### Crystals that contain bromine: longitudinal speed of sound and effective electron mass

The table lists the longitudinal speed of sound and effective electron mass of 9 crystals that contain bromine, calculated with PBE in VASP.

| crystal | structure | longitudinal speed of sound (km/s) | electron mass (mₑ) |
|---|---|---|---|
| Na3LiBrCl3 | R3m | 3.50 | 0.472 |
| CsRbSnBr6 | F-43m | 1.89 | 0.424 |
| Cs2Ca2BrCl5 | I4/mmm | 3.69 | 0.389 |
| Na6BrCl5 | Cmmm | 4.26 | 0.388 |
| LiBr | rock salt | 3.71 | 0.351 |
| Cs2Ca2Br5Cl | I4/mmm | 3.18 | 0.350 |
| NaLi3Br4 | Pm-3m | 3.61 | 0.344 |
| CuAg3Br4 | P-43m | 2.79 | 0.167 |
| Cu3I2Br | Imm2 | 3.27 | 0.152 |

For the effective electron mass, the extremes are Na3LiBrCl3 at 0.472 mₑ and Cu3I2Br at 0.152 mₑ. The longitudinal speed of sound and the effective electron mass show no clear relation in this table. A mean effective electron mass of 0.400 mₑ is found for the 4 crystals that contain chlorine, and one of 0.288 mₑ for the others.